### Results for crystals that contain germanium: formation energy and volume per atom

Calculations with PBE, carried out in VASP, provided the formation energy and volume per atom of the 8 crystals that contain germanium given in the table.

\begin{tabular}{lrrr}
\hline
crystal & structure & formation energy (eV/atom) & volume per atom (Å³) \\
\hline
Cs2GePbBr6 & I4/m & -1.301 & 38.8 \\
HfNbGe2 & R-3m & -0.351 & 19.0 \\
GeSnTeS & R3m & -0.231 & 27.0 \\
La2CdGeO6 & P4/mmm & -2.122 & 13.6 \\
Si5Ge6Sn & Pm & 0.055 & 23.1 \\
Ni3IrSi2Ge2 & I4mm & -0.342 & 13.2 \\
Si2Ge3Sn & Cm & 0.068 & 24.4 \\
Pr2MnGe3 & Fmmm & -0.572 & 22.6 \\
\hline
\end{tabular}

For the crystals in the table, the formation energy gives no clear indication of the volume per atom. Of the crystals listed, Si2Ge3Sn has the highest formation energy (0.068 eV/atom) and La2CdGeO6 the lowest formation energy (-2.122 eV/atom).